**Point defects in crystals that contain selenium, calculated distance to the site's neighbours and change in volume per atom**

We calculated distance to the site's neighbours and change in volume per atom for 16 point defects in crystals that contain selenium with PBEsol, using the unnamed plane-wave code. The table gives the results.

```
crystal     crystal structure                      defect  mean distance to neighbours (Å)  change in volume (%)
Bi2SeO2                I4/mmm                      10% In                           2.2509                 −1.14
Ga4GeSb2Se              I-42m   S-doped, cell of 40 atoms                           2.4833                 −1.02
In2Ni3Se2                R-3m   S-doped, cell of 28 atoms                           2.1405                 −0.73
TaPbSe2                 P-6m2                     11.1% W                           2.5444                 −0.25
In2Cu2SeS3                 C2                    12.5% Hg                           2.5589                 −0.15
BeSe              zinc blende  Ge-doped, cell of 54 atoms                           2.2921                  0.26
Cd5SeS4                   R3m  As-doped, cell of 30 atoms                           2.5630                  0.64
TaCu3Se4                P-43m  Te-doped, cell of 32 atoms                           2.5871                  0.95
HfTiSe4                    Pc  Sb-doped, cell of 24 atoms                           2.7842                  1.12
AlCuSe2                 I-42d                      10% Ag                           2.5705                  1.23
Cu2ZnSnSe4              I-42m  Bi-doped, cell of 32 atoms                           2.6819                  1.65
Ga4CdSb4Se                R3m   I-doped, cell of 40 atoms                           2.9660                  2.11
GaCuSe2                 I-42d                      10% Cd                           2.6135                  2.67
Cd2SeS                 P4/mmm   I-doped, cell of 32 atoms                           2.9982                  2.96
TiSe                     Pnma                    12.5% Sn                           2.8567                  5.62
RuSe2                    Pa-3  Sb-doped, cell of 24 atoms                           2.7393                  5.62
```

Where the change in volume per atom is larger, the distance to the site's neighbours is mostly larger as well. An exception: the change in volume per atom of GaCuSe2 with 10% Cd is larger than that of Sb-doped HfTiSe4 (2.67 % against 1.12 %), whereas its distance to the site's neighbours is smaller (2.6135 Å against 2.7842 Å). A further deviation concerns Sb-doped RuSe2 and I-doped Ga4CdSb4Se. Although Sb-doped RuSe2 has the larger change in volume per atom (5.62 %, compared with 2.11 % for I-doped Ga4CdSb4Se), its distance to the site's neighbours is smaller, at 2.7393 Å compared with 2.9660 Å for I-doped Ga4CdSb4Se.